**Maximum gap near the Fermi level and distance to the site's neighbours, calculated for point defects in crystals that contain tungsten**

Below are 8 point defects in crystals that contain tungsten with their maximum gap near the Fermi level and distance to the site's neighbours. All values were calculated with r2SCAN using VASP.

| crystal | crystal structure | defect | max. gap near the Fermi level (eV) | mean distance to neighbours (Å) |
|---|---|---|---|---|
| WTeSe | – | 25% Nb, sheet | 1.233 | 2.68 |
| WMoSe2S2 | – | 25% Cl, sheet | 1.161 | 2.52 |
| WMoTeS3 | – | 16.7% Ta, sheet | 1.342 | 2.44 |
| Li2WSnO6 | R3 | Hg-doped, cell of 40 atoms | 2.984 | 2.19 |
| WO3 | P4/ncc | Ti-doped, cell of 32 atoms | 0.792 | 1.96 |
| K2WO4 | C2/m | Ta-doped, cell of 28 atoms | 4.398 | 1.86 |
| Na2WO4 | spinel | Ta-doped, cell of 28 atoms | 5.151 | 1.86 |
| SrWO4 | I4_1/a | V-doped, cell of 24 atoms | 3.730 | 1.72 |

Of all the entries, WTeSe with 25% Nb has the largest distance to the site's neighbours, at 2.68 Å. The smallest distance to the site's neighbours, 1.72 Å, is found for V-doped SrWO4. The distance to the site's neighbours and the maximum gap near the Fermi level broadly run in opposite directions: crystals with a larger distance to the site's neighbours generally have a smaller maximum gap near the Fermi level. Compare WTeSe with 25% Nb with Ti-doped WO3: the distance to the site's neighbours is 2.68 Å against 1.96 Å, so larger for WTeSe with 25% Nb, while the maximum gap near the Fermi level of WTeSe with 25% Nb is larger, 1.233 eV against 0.792 eV.